Point defects in crystals that contain tin: maximum shift of a host atom and density of states near the Fermi level

The table lists the maximum shift of a host atom and density of states near the Fermi level of 14 point defects in crystals that contain tin, calculated with PBEsol in the unnamed plane-wave code.

| crystal | crystal structure | defect | max. shift of a host atom (Å) | DOS within 0.4 eV of the Fermi level (states/eV per atom) |
|---|---|---|---|---|
| GeSn | zinc blende | Sn interstitial, cell of 33 atoms | 0.15 | 0.236 |
| Ge3Sn | P3m1 | H interstitial, cell of 37 atoms | 0.46 | 0.165 |
| Cu2AuPd6Sn3 | Pmmm | Cu-on-Sn antisite (next to 2 Au, 2 Cu and 8 Pd), cell of 24 atoms | 0.15 | 0.339 |
| Co3Sn2S2 | R-3m | S-on-Co antisite, cell of 28 atoms | 0.55 | 0.551 |
| InSnPBr | R3m | P vacancy, cell of 27 atoms | 0.56 | 0.315 |
| Si2GeSnC2 | I-4m2 | C vacancy, cell of 29 atoms | 0.30 | 0.223 |
| Si3Sn | R-3m | Si vacancy (next to 1 Si and 3 Sn), cell of 31 atoms | 0.58 | 0.203 |
| Si2GeSn | P-6m2 | Si vacancy (next to 4 Si), cell of 31 atoms | 0.59 | 0.195 |
| CuAu5Sn6 | R-3 | Sn vacancy, cell of 23 atoms | 0.10 | 0.368 |
| Si3GeSn | R3m | Si vacancy (site 5 of 6), cell of 29 atoms | 0.58 | 0.225 |
| Si5Ge5SnC | Pm | Ge interstitial, cell of 25 atoms | 0.79 | 0.131 |
| Si3GeSn2C4 | R3m | Kr interstitial, cell of 31 atoms | 1.49 | 0.132 |
| Y4Sn3 | I-43d | Y vacancy, cell of 27 atoms | 0.32 | 0.595 |
| Pd9Sn2Bi | P4/mmm | Sn-on-Pd antisite (site 3 of 4), cell of 24 atoms | 0.03 | 0.532 |

Of all entries, the Kr interstitial in Si3GeSn2C4 has the largest maximum shift of a host atom (1.49 Å) and the Sn-on-Pd antisite in Pd9Sn2Bi the smallest maximum shift of a host atom (0.03 Å). There is a tendency for the density of states near the Fermi level to be lower when the maximum shift of a host atom is larger. The S-on-Co antisite in Co3Sn2S2 and the Sn interstitial in GeSn go against this tendency. The S-on-Co antisite in Co3Sn2S2 has the larger maximum shift of a host atom (0.55 Å against 0.15 Å), yet its density of states near the Fermi level is higher: 0.551 states/eV per atom against 0.236 states/eV per atom. Likewise, the density of states near the Fermi level of the Si vacancy in Si3GeSn is higher than that of the H interstitial in Ge3Sn (0.225 states/eV per atom against 0.165 states/eV per atom), even though the Si vacancy in Si3GeSn has the larger maximum shift of a host atom, 0.58 Å against 0.46 Å. The mean maximum shift of a host atom is 0.86 Å among the 3 crystals that contain carbon and 0.37 Å among the rest.